Here we consider 11 crystals of four elements and report their formation energy, longitudinal speed of sound and Young's modulus, which were calculated at the MACE-MPA-0 level with MACE 0.3.16.

```json
[
  {"crystal": "Ta4PtSnC4", "structure": "P3m1", "formation energy (eV/atom)": 0.05, "longitudinal speed of sound (km/s)": 3.47, "Young's modulus (GPa)": 31.88},
  {"crystal": "Ga5Sb2AsN2", "structure": "C2", "formation energy (eV/atom)": -0.09, "longitudinal speed of sound (km/s)": 3.99, "Young's modulus (GPa)": 65.95},
  {"crystal": "La2TlCdAg4", "structure": "P4/mmm", "formation energy (eV/atom)": -0.29, "longitudinal speed of sound (km/s)": 2.86, "Young's modulus (GPa)": 36.71},
  {"crystal": "TiZnCu2Te4", "structure": "Aem2", "formation energy (eV/atom)": -0.29, "longitudinal speed of sound (km/s)": 3.23, "Young's modulus (GPa)": 31.34},
  {"crystal": "PdPt3Te7Se", "structure": "P1", "formation energy (eV/atom)": -0.31, "longitudinal speed of sound (km/s)": 3.33, "Young's modulus (GPa)": 67.45},
  {"crystal": "Pd3PtSi2Ge2", "structure": "Amm2", "formation energy (eV/atom)": -0.45, "longitudinal speed of sound (km/s)": 4.48, "Young's modulus (GPa)": 128.37},
  {"crystal": "BeCd5Se3S3", "structure": "P3m1", "formation energy (eV/atom)": -0.62, "longitudinal speed of sound (km/s)": 3.78, "Young's modulus (GPa)": 40.72},
  {"crystal": "Sc2GaInS6", "structure": "P-6m2", "formation energy (eV/atom)": -1.09, "longitudinal speed of sound (km/s)": 5.49, "Young's modulus (GPa)": 56.60},
  {"crystal": "Ta3NbGa4O16", "structure": "C2", "formation energy (eV/atom)": -2.55, "longitudinal speed of sound (km/s)": 6.22, "Young's modulus (GPa)": 201.80},
  {"crystal": "HfTiPb2O6", "structure": "Imm2", "formation energy (eV/atom)": -2.59, "longitudinal speed of sound (km/s)": 4.53, "Young's modulus (GPa)": 130.98},
  {"crystal": "Ba2ZrRuO6", "structure": "Fm-3m", "formation energy (eV/atom)": -2.66, "longitudinal speed of sound (km/s)": 6.43, "Young's modulus (GPa)": 208.84}
]
```

Crystals with a higher formation energy tend to have a lower longitudinal speed of sound. Not every pair follows this pattern. Although Ga5Sb2AsN2 has a higher formation energy than PdPt3Te7Se, -0.09 eV/atom versus -0.31 eV/atom, its longitudinal speed of sound of 3.99 km/s is higher than that of PdPt3Te7Se, which is 3.33 km/s.